**Computed maximum gap near the Fermi level, distance to the site's neighbours and change in volume per atom for a set of point defects in crystals that contain gallium**

For 13 point defects in crystals that contain gallium, the maximum gap near the Fermi level, distance to the site's neighbours and change in volume per atom were calculated with r2SCAN in VASP and are given in the table.

```json
[
  {"crystal": "GaAl3N4", "crystal structure": "Pm", "defect": "Cd-doped, cell of 32 atoms", "max. gap near the Fermi level (eV)": 3.161, "mean distance to neighbours (Å)": 2.19, "change in volume (%)": 3.01},
  {"crystal": "Al5GaN6", "crystal structure": "R3", "defect": "16.7% C", "max. gap near the Fermi level (eV)": 2.508, "mean distance to neighbours (Å)": 1.98, "change in volume (%)": 3.09},
  {"crystal": "GaAlN2", "crystal structure": "P3m1", "defect": "4.17% C", "max. gap near the Fermi level (eV)": 2.493, "mean distance to neighbours (Å)": 1.95, "change in volume (%)": 0.46},
  {"crystal": "Ga3AlN4", "crystal structure": "Cm", "defect": "16.7% Zn", "max. gap near the Fermi level (eV)": 2.396, "mean distance to neighbours (Å)": 1.99, "change in volume (%)": 0.47},
  {"crystal": "Ga2BiSe4", "crystal structure": "P4/nnc", "defect": "Al-doped, cell of 28 atoms", "max. gap near the Fermi level (eV)": 2.379, "mean distance to neighbours (Å)": 2.41, "change in volume (%)": -0.10},
  {"crystal": "AlGa5N6", "crystal structure": "R3", "defect": "As-doped, cell of 48 atoms", "max. gap near the Fermi level (eV)": 2.179, "mean distance to neighbours (Å)": 2.26, "change in volume (%)": 3.19},
  {"crystal": "Ga4GeO8", "crystal structure": "C2/m", "defect": "12.5% Pb", "max. gap near the Fermi level (eV)": 1.633, "mean distance to neighbours (Å)": 2.26, "change in volume (%)": 6.29},
  {"crystal": "Al2Ga3InP6", "crystal structure": "Pmm2", "defect": "Zn-doped, cell of 24 atoms", "max. gap near the Fermi level (eV)": 1.517, "mean distance to neighbours (Å)": 2.36, "change in volume (%)": -0.33},
  {"crystal": "Ga2O3", "crystal structure": "C2/m", "defect": "25% Sn", "max. gap near the Fermi level (eV)": 1.053, "mean distance to neighbours (Å)": 2.04, "change in volume (%)": 10.14},
  {"crystal": "Ga3AlAs4", "crystal structure": "Cm", "defect": "25% Se", "max. gap near the Fermi level (eV)": 0.510, "mean distance to neighbours (Å)": 2.53, "change in volume (%)": 3.02},
  {"crystal": "GaAlSb2", "crystal structure": "Pm", "defect": "Si-doped, cell of 24 atoms", "max. gap near the Fermi level (eV)": 0.339, "mean distance to neighbours (Å)": 2.65, "change in volume (%)": 0.55},
  {"crystal": "GaIn2As3", "crystal structure": "Imm2", "defect": "Si-doped, cell of 30 atoms", "max. gap near the Fermi level (eV)": 0.323, "mean distance to neighbours (Å)": 2.50, "change in volume (%)": -0.28},
  {"crystal": "Al2GaIn2Sb5", "crystal structure": "Imm2", "defect": "20% Sn", "max. gap near the Fermi level (eV)": 0.307, "mean distance to neighbours (Å)": 2.70, "change in volume (%)": 0.32}
]
```

Of all entries, Cd-doped GaAl3N4 has the largest maximum gap near the Fermi level, at 3.161 eV, and Al2GaIn2Sb5 with 20% Sn the smallest, at 0.307 eV. Crystals with a larger distance to the site's neighbours mostly have a smaller maximum gap near the Fermi level. An exception: Al-doped Ga2BiSe4, with distance to the site's neighbours 2.41 Å, has a maximum gap near the Fermi level of 2.379 eV, while Ga2O3 with 25% Sn, with distance to the site's neighbours 2.04 Å, has 1.053 eV. So Al-doped Ga2BiSe4 has the larger distance to the site's neighbours, but its maximum gap near the Fermi level is larger. One more exception: for Cd-doped GaAl3N4 the distance to the site's neighbours is larger than for GaAlN2 with 4.17% C, 2.19 Å compared with 1.95 Å, but the maximum gap near the Fermi level is larger, 3.161 eV compared with 2.493 eV. Averaged over the 5 crystals that contain nitrogen, the maximum gap near the Fermi level is 2.547 eV. For the remaining crystals it is 1.008 eV.